# Change in volume per atom and distance to the site's neighbours across point defects in crystals that contain silicon

The change in volume per atom and distance to the site's neighbours in this table came from MACE-MPA-0 calculations run in MACE, one for each of the 15 point defects in crystals that contain silicon.

| crystal | crystal structure | defect | change in volume (%) | mean distance to neighbours (Å) |
|---|---|---|---|---|
| Al2Ga2SiO8 | Cm | Zn-doped, cell of 26 atoms | 2.8 | 2.09 |
| W2Si3Ge | Aem2 | 5.56% Al | 0.5 | 2.66 |
| SiO2 | P6_322 | F-doped, cell of 36 atoms | 1.1 | 1.76 |
| SiC | R3m | 4.17% As | 3.4 | 2.24 |
| MgSiO3 | C2/m | Al-doped, cell of 30 atoms | -2.2 | 1.98 |
| Co2NiSiGe | P-6m2 | Fe-doped, +1.5% biaxial strain in the (0001) plane, cell of 30 atoms | 0.0 | 2.44 |
| Si5GeN8 | Pm | C-doped, cell of 42 atoms | 0.7 | 1.79 |
| Si5Ge3 | Cmm2 | 2.5% Ga | 0.3 | 2.42 |
| Si3N4 | P6_3/m | 6.25% C | 1.1 | 1.77 |
| TiSiGe | Fdd2 | 25% Zr | 3.6 | 2.81 |
| Si2GeSn | P3m1 | 5.56% In | 1.2 | 2.72 |
| ZrSiC2 | P6_3mc | 25% Sc, +1% biaxial strain in the (0001) plane | 0.3 | 2.17 |
| RuSi | P2_13 | Os-doped, cell of 32 atoms | 0.1 | 2.71 |
| Ti2Pt2SiGe | R3m | Zr-doped, −0.8% biaxial strain in the (0001) plane, cell of 24 atoms | 0.8 | 2.86 |
| FeSi | P2_13 | 25% Co | -0.8 | 2.52 |

The changes in volume per atom and distances to the site's neighbours in the table did not line up in any clear way. Zr-doped Ti2Pt2SiGe stood out with the largest distance to the site's neighbours of the set, 2.86 Å, and F-doped SiO2 with the smallest distance to the site's neighbours, 1.76 Å. We grouped together the 3 crystals that contain oxygen. Their distance to the site's neighbours averaged 1.94 Å, while the other crystals averaged 2.43 Å.